This table holds ionisation energy and minimum direct gap for 13 single layers. The values come from LDA calculations run in Quantum ESPRESSO. All structures used here come from a prior relaxation with rev-vdW-DF2.

| crystal | ionisation energy (eV) | minimum direct gap (eV) |
|---|---|---|
| Sn2TeSe | 4.3 | 0.42 |
| Ge2TeSe | 4.6 | 0.64 |
| Si3H | 4.7 | 1.30 |
| GeSe | 4.8 | 1.10 |
| GeSnS2 | 5.1 | 1.40 |
| SiC | 5.3 | 2.51 |
| WSe2 | 5.4 | 1.61 |
| ZnPtO2 | 5.9 | 1.22 |
| TlF | 6.0 | 3.49 |
| BN | 6.1 | 4.55 |
| PbHClO | 6.2 | 3.26 |
| PbI2 | 6.6 | 2.76 |
| ZnCl2 | 8.0 | 4.32 |

Of all entries, BN has the largest minimum direct gap (4.55 eV) and Sn2TeSe the smallest minimum direct gap (0.42 eV). In most pairs, the crystal with the larger minimum direct gap also has the higher ionisation energy. An exception appears with GeSnS2 (minimum direct gap 1.40 eV, ionisation energy 5.1 eV) and ZnPtO2 (minimum direct gap 1.22 eV, ionisation energy 5.9 eV): the crystal with the larger minimum direct gap, GeSnS2, has the lower ionisation energy. Averaged over the 4 crystals that contain selenium, the minimum direct gap is 0.94 eV, against 2.76 eV for the rest.